Below are 11 crystals of three elements. Their elastic constant C12, elastic constant C44, elastic constant C13 and Debye temperature were computed at the MACE-MPA-0 level with MACE.

| crystal | structure | C12 (GPa) | C44 (GPa) | C13 (GPa) | elastic Debye temperature (K) |
|---|---|---|---|---|---|
| Ir8Si7Ge | R3 | 205.7 | 98.52 | 201.9 | 385 |
| TaNbCo4 | R-3m | 188.9 | 71.64 | 183.2 | 376 |
| AlFe6Ge2 | P-62m | 141.2 | 44.59 | 122.4 | 314 |
| InNi6Sn | P4/mmm | 128.3 | 98.27 | 126.6 | 401 |
| TiCo8Mo3 | P-4m2 | 116.1 | 77.43 | 133.8 | 418 |
| CeAsO4 | I4_1/a | 102.7 | 43.28 | 85.5 | 386 |
| LiInPt2 | P4/mmm | 99.8 | 60.59 | 98.8 | 267 |
| LuTaO4 | I-4m2 | 96.8 | 31.11 | 124.4 | 339 |
| Mg5HgO6 | P4/mmm | 66.7 | 68.47 | 70.0 | 534 |
| AlIn2Bi3 | P3m1 | 26.4 | 10.18 | 23.6 | 131 |
| In3Te2S | P-3m1 | 24.8 | 20.03 | 21.9 | 175 |

A tendency appears when we sort by the elastic constant C44. As the elastic constant C44 becomes higher, the Debye temperature mostly becomes higher. An exception to the trend: Ir8Si7Ge has a higher elastic constant C44 than Mg5HgO6 (98.52 GPa against 68.47 GPa), but a lower Debye temperature (385 K against 534 K). Of all the crystals, Mg5HgO6 has the highest Debye temperature, with 534 K. At the other end stands AlIn2Bi3, with 131 K.